# Calculated band gap and electron affinity for films that contain strontium

The band gap and electron affinity of 6 films that contain strontium, calculated at the PBEsol level with SIESTA, are listed in the table. The crystal structures were not relaxed in these calculations but taken from a prior relaxation with HSE06.

```
crystal	crystal structure	film	band gap (eV)	electron affinity (eV)
Sr5TeSe4(001)	I4/m	6.3 Å	2.6	1.83
Sr3Al2O6(101)	I4/mmm	7.4 Å	2.5	1.93
SrSnO3(001)	Pnma	5.7 Å	2.0	2.57
Sr2NF(001)	Fd-3m	10.6 Å	1.3	0.31
SrZn2P2(11-20)	P-3m1	6.1 Å	0.9	2.89
Sr2MgSb2(100)	Cmc2_1	7.1 Å	0.3	3.08
```

The electron affinities range from 0.31 eV for Sr2NF(001) to 3.08 eV for Sr2MgSb2(100). A larger electron affinity is generally accompanied by a smaller band gap, although the trend is not strict. This tendency is not followed by Sr3Al2O6(101) and Sr2NF(001). Although the electron affinity of Sr3Al2O6(101) is larger (1.93 eV against 0.31 eV), its band gap of 2.5 eV is larger than the 1.3 eV of Sr2NF(001).